**Table of defect formation energy, density of states near the Fermi level and maximum shift of a host atom for point defects in crystals that contain arsenic**

For 7 point defects in crystals that contain arsenic I give here the defect formation energy, density of states near the Fermi level and maximum shift of a host atom. The values come from my own calculations with r2SCAN+rVV10, run in the unnamed plane-wave code.

```
crystal      crystal structure                               defect  defect formation energy (eV)  DOS within 0.4 eV of the Fermi level (states/eV per atom)  max. shift of a host atom (Å)
Pd3Pb2As                  R-3m  Pd-on-Pb antisite, cell of 24 atoms                         0.072                                                       0.38                          0.304
NaFeAs                  P4/nmm     H interstitial, cell of 25 atoms                         0.436                                                       0.47                          0.178
Al3GaIn2As6               C2/m         In vacancy, cell of 35 atoms                         1.165                                                       0.34                          0.596
Nb2AsC                P6_3/mmc         As vacancy, cell of 31 atoms                         2.640                                                       0.38                          0.036
SrCu4As2                  R-3m         Sr vacancy, cell of 27 atoms                         3.179                                                       0.22                          0.112
ThSc3As4                 Pm-3m         Th vacancy, cell of 31 atoms                         4.218                                                       0.20                          0.101
TaNbAsP                   Imm2          P vacancy, cell of 35 atoms                         4.780                                                       0.28                          0.059
```

The highest density of states near the Fermi level in the table belongs to the H interstitial in NaFeAs (0.47 states/eV per atom), the lowest to the Th vacancy in ThSc3As4 (0.20 states/eV per atom). A higher density of states near the Fermi level mostly goes with a lower defect formation energy in this table. Compare the H interstitial in NaFeAs and the Pd-on-Pb antisite in Pd3Pb2As. Although the density of states near the Fermi level of the H interstitial in NaFeAs (0.47 states/eV per atom) is higher than that of the Pd-on-Pb antisite in Pd3Pb2As (0.38 states/eV per atom), the defect formation energy of the H interstitial in NaFeAs (0.436 eV) is higher than that of the Pd-on-Pb antisite in Pd3Pb2As (0.072 eV). Each defect is neutral, and its energy is given for exchange of atoms with the pure elements.